Computed effective hole mass and band gap of crystals of space group P3m1

The table lists effective hole mass and band gap for 14 crystals of space group P3m1. All values were calculated with LAK in VASP 6.6.1.

| crystal | hole mass (mₑ) | band gap (eV) |
|---|---|---|
| AlBN2 | 0.770 | 5.4 |
| Al2BN3 | 0.785 | 5.2 |
| GaAlN2 | 0.737 | 3.6 |
| MgZn2SeS2 | 0.459 | 2.6 |
| BaTiO3 | 3.378 | 2.4 |
| Sc2BN3 | 2.142 | 2.0 |
| ScInBN3 | 0.659 | 1.8 |
| YScGaN3 | 0.694 | 1.4 |
| ZnSiN2 | 0.813 | 1.4 |
| ScIn3N4 | 0.424 | 1.0 |
| GaBPN | 0.390 | 1.0 |
| AlBAsN | 0.310 | 1.0 |
| YScAlN3 | 0.444 | 1.0 |
| Zn2Hg2SeS3 | 0.301 | 0.7 |

A larger effective hole mass mostly goes with a larger band gap. This is a tendency, not a strict rule. Compare ZnSiN2 with MgZn2SeS2. The effective hole mass of ZnSiN2 is larger: 0.813 mₑ against 0.459 mₑ. The band gap of ZnSiN2 is smaller: 1.4 eV against 2.6 eV. Of the crystals in the table, AlBN2 has the largest band gap, at 5.4 eV. The smallest band gap belongs to Zn2Hg2SeS3, at 0.7 eV. Split the table by whether the crystals contain aluminium. The 5 that do have a mean band gap of 3.2 eV. The others have a mean of 1.6 eV.